# Crystals of space group Pm: density of states near the Fermi level, formation energy and volume per atom

What follows is a table of 8 crystals of space group Pm. The density of states near the Fermi level, formation energy and volume per atom in it were calculated at the PBE+D3(BJ) level with VASP.

| crystal | DOS within 0.2 eV of the Fermi level (states/eV per atom) | formation energy (eV/atom) | volume per atom (Å³) |
|---|---|---|---|
| GaSbTeSe2 | 0.316 | -0.255 | 25.365 |
| GeSnTe2S2 | 0.365 | -0.170 | 25.217 |
| HfPdTe2Se2 | 0.330 | -0.623 | 23.947 |
| HfVTe2Se2 | 0.475 | -0.752 | 23.937 |
| ZrVTe2Se2 | 0.520 | -0.768 | 23.810 |
| TiVTe2Se2 | 0.552 | -0.700 | 22.182 |
| TaWSe2S2 | 0.458 | -0.839 | 19.392 |
| ReMoS4 | 0.467 | -0.705 | 17.024 |

As a rough rule, crystals with a larger volume per atom here also tend to have a higher formation energy, though not in every case. HfVTe2Se2 and TiVTe2Se2 go against the trend. The volume per atom is larger for HfVTe2Se2 (23.937 Å³ versus 22.182 Å³), but the formation energy of HfVTe2Se2 (-0.752 eV/atom) is lower than that of TiVTe2Se2 (-0.700 eV/atom). The volume per atom ranges from 17.024 Å³ for ReMoS4 up to 25.365 Å³ for GaSbTeSe2.

Whether every one of these crystals can be made is a separate question that these calculations do not answer. Some exist only on paper.